### Defect formation energy, maximum shift of a host atom and outward shift of the neighbours of point defects in crystals that contain germanium

The values of defect formation energy, maximum shift of a host atom and outward shift of the neighbours in this table are calculated, not measured. They come from optB88-vdW runs in CP2K for 9 point defects in crystals that contain germanium.

```
crystal      crystal structure                                                       defect  defect formation energy (eV)  max. shift of a host atom (Å)  mean outward shift of neighbours (Å)
Si3Ge4Sn                  Pmm2                          Si-on-Sn antisite, cell of 32 atoms                        -0.158                          0.177                                -0.173
SiGe11                      Cm                  Ge vacancy (site 3 of 11), cell of 23 atoms                         2.450                          0.472                                -0.173
Ge3Sn3N8                   P-6          N vacancy (next to 2 Ge and 1 Sn), cell of 27 atoms                         1.389                          0.412                                -0.130
GeBi2Te4                  R-3m            Bi-on-Te antisite (3-fold site), cell of 28 atoms                         0.783                          0.141                                -0.114
GeSnSe2                 Pmc2_1                          Ge-on-Sn antisite, cell of 32 atoms                         0.326                          0.122                                -0.089
GeSb2Te4                  R-3m  Sb-on-Te antisite (next to 3 Ge and 3 Te), cell of 28 atoms                         0.393                          0.173                                -0.061
Ge3Bi2Te6                  R3m                   Ge vacancy (site 2 of 3), cell of 32 atoms                         0.933                          0.207                                -0.031
SiGe4                     C2/m                          Ge-on-Si antisite, cell of 30 atoms                        -0.076                          0.053                                 0.051
GeSb2Te2Se2                R3m                  Sb vacancy (next to 6 Se), cell of 27 atoms                         1.396                          0.449                                 0.075
```

In this table, the defect formation energy tends to be higher where the maximum shift of a host atom is larger. The Si-on-Sn antisite in Si3Ge4Sn has a larger maximum shift of a host atom than the Bi-on-Te antisite in GeBi2Te4, at 0.177 Å against 0.141 Å. Yet its defect formation energy is lower, at -0.158 eV against 0.783 eV. The defect formation energy is highest for the Ge vacancy in SiGe11, with 2.450 eV. It is lowest for the Si-on-Sn antisite in Si3Ge4Sn, with -0.158 eV. The defects are neutral. Their energies are for atoms exchanged with the pure elements.